Results for arsenic vacancies, outward shift of the neighbours and defect formation energy

The table below lists outward shift of the neighbours and defect formation energy for 17 arsenic vacancies, all calculated with SevenNet-0 in SevenNet 0.13.0.

```
crystal      crystal structure                                                      defect  mean outward shift of neighbours (Å)  defect formation energy (eV)
In5As4P                    R3m                  As vacancy (site 1 of 4), cell of 29 atoms                                 -0.40                          1.50
In5As3P2                   R3m                  As vacancy (site 1 of 3), cell of 29 atoms                                 -0.35                          1.56
GaIn3As3P                   Pm                  As vacancy (site 2 of 3), cell of 31 atoms                                 -0.30                          2.04
GaAs               zinc blende                                As vacancy, cell of 31 atoms                                 -0.41                          1.90
Al6Sb3As2P                P31m                                As vacancy, cell of 35 atoms                                 -0.50                          2.59
AlIn2As3                 I-4m2        As vacancy (next to 2 Al and 2 In), cell of 29 atoms                                 -0.21                          2.24
Cd3As2                P4_2/nmc                  As vacancy (site 2 of 3), cell of 39 atoms                                 -0.66                          1.12
Sr2AsH                  P4/mmm                                As vacancy, cell of 31 atoms                                  0.14                          2.58
RuAs2                     Pnnm                                As vacancy, cell of 23 atoms                                  0.13                          1.33
CsCd4As3                  R-3m                  As vacancy (4-fold site), cell of 31 atoms                                 -0.21                          0.82
Al4In2As3P3                 Cm        As vacancy (next to 3 Al and 1 In), cell of 35 atoms                                 -0.32                          2.82
Ta2AsP                    Imm2                                As vacancy, cell of 35 atoms                                 -0.06                          2.30
Ga2In2AsN3                  Pm                                As vacancy, cell of 31 atoms                                 -0.26                          1.00
Al3AsP2                   P3m1                                As vacancy, cell of 23 atoms                                 -0.34                          3.50
GaAlAs2                   P3m1                  As vacancy (site 2 of 6), cell of 35 atoms                                 -0.36                          2.59
ZrCuSiAs                P4/nmm                                As vacancy, cell of 31 atoms                                 -0.06                          1.94
RuOsAs4                   P2/m  As vacancy (next to 1 As, 1 Os and 2 Ru), cell of 23 atoms                                  0.12                          2.02
```

For the As vacancy in Cd3As2 the outward shift of the neighbours is -0.66 Å, the smallest in the set, whereas the As vacancy in Sr2AsH reaches 0.14 Å, the largest. Defect formation energy and outward shift of the neighbours show no clear relation here. The defect formation energy of the As vacancy in GaIn3As3P (2.04 eV) is close to that of the As vacancy in RuOsAs4 (2.02 eV). Their outward shift of the neighbours, however, is -0.30 Å and 0.12 Å respectively. The defects are neutral, and their energies are for atoms exchanged with the pure elements.